The table below lists the Poisson's ratio and elastic constant C12 of 13 crystals of two elements. All values were calculated with PET-OMat-S in UPET.

```
crystal     structure  Poisson's ratio  C12 (GPa)
Fe4W             I4/m             0.26      82.35
CoGe2          I4/mcm             0.28      72.26
ThNi5          P6/mmm             0.31     126.36
SrPd2     cubic Laves             0.33      62.89
HfIr2     cubic Laves             0.33     199.49
MoPb2          P6_222             0.34      58.83
Co3Pd2          P-3m1             0.35     150.05
Ga3Ge2         P4/mbm             0.35      53.73
Pt3Sn      Cu3Au type             0.37     165.52
Ru2P     antifluorite             0.39     151.72
Ge2Sn3         P4/mbm             0.39      43.11
InPb        CsCl type             0.42      35.09
Pt3N           P6_322             0.45     202.58
```

In this table the elastic constant C12 and the Poisson's ratio show no clear relation to each other. The elastic constant C12 hardly differs between HfIr2 and Pt3N, at 199.49 GPa and 202.58 GPa. Their Poisson's ratios, 0.33 and 0.45, differ clearly. The highest elastic constant C12 in the table belongs to Pt3N (202.58 GPa). The lowest elastic constant C12 belongs to InPb (35.09 GPa).